## Calculated shear modulus, minimum optical phonon frequency and volume per atom of crystals of space group P3m1

We calculate the shear modulus, minimum optical phonon frequency and volume per atom of 15 crystals of space group P3m1. We use PET-OMAD-S and run the calculations in UPET 0.3.1. The table below shows the results. The formula fixes the mean atomic mass. The calculations do not produce it.

| crystal | mean atomic mass (u) | shear modulus (GPa) | min. optical phonon at Γ (cm⁻¹) | volume per atom (Å³) |
|---|---|---|---|---|
| ScAl2GaN4 | 28 | 76 | 54.0 | 11.6 |
| Al2Ga3BN6 | 30 | 74 | 79.7 | 10.2 |
| Ti2VCN2 | 31 | 167 | 169.2 | 9.1 |
| YScGaN3 | 41 | 72 | 93.8 | 11.6 |
| InBPN | 43 | 65 | 121.0 | 13.7 |
| TiNb2CN2 | 46 | 140 | 121.3 | 10.3 |
| Si3Ge2SnC2 | 47 | 56 | 64.6 | 16.7 |
| Si3Ge3SnC | 54 | 51 | 58.1 | 19.8 |
| Al2Ga4As3P3 | 54 | 39 | 39.4 | 21.5 |
| AlIn4BP6 | 57 | 29 | 35.7 | 22.2 |
| SrGaGeH | 58 | 33 | 112.6 | 18.5 |
| AlIn3P4 | 62 | 32 | 44.1 | 24.1 |
| ZrHfNbN3 | 67 | 141 | 120.1 | 11.2 |
| BeCd3Se2S2 | 71 | 18 | 29.2 | 23.6 |
| BeCd2Te2Se | 95 | 13 | 26.7 | 28.2 |

The volume per atom and the minimum optical phonon frequency tend to move in opposite directions. A larger volume per atom usually goes with a lower minimum optical phonon frequency. Al2Ga3BN6 has a volume per atom of 10.2 Å³ and a minimum optical phonon frequency of 79.7 cm⁻¹. InBPN has a larger volume per atom, 13.7 Å³. Its minimum optical phonon frequency, 121.0 cm⁻¹, is nonetheless higher. This pair goes against the trend. The 7 crystals that contain nitrogen have a mean minimum optical phonon frequency of 108.4 cm⁻¹. The others have a mean of 51.3 cm⁻¹.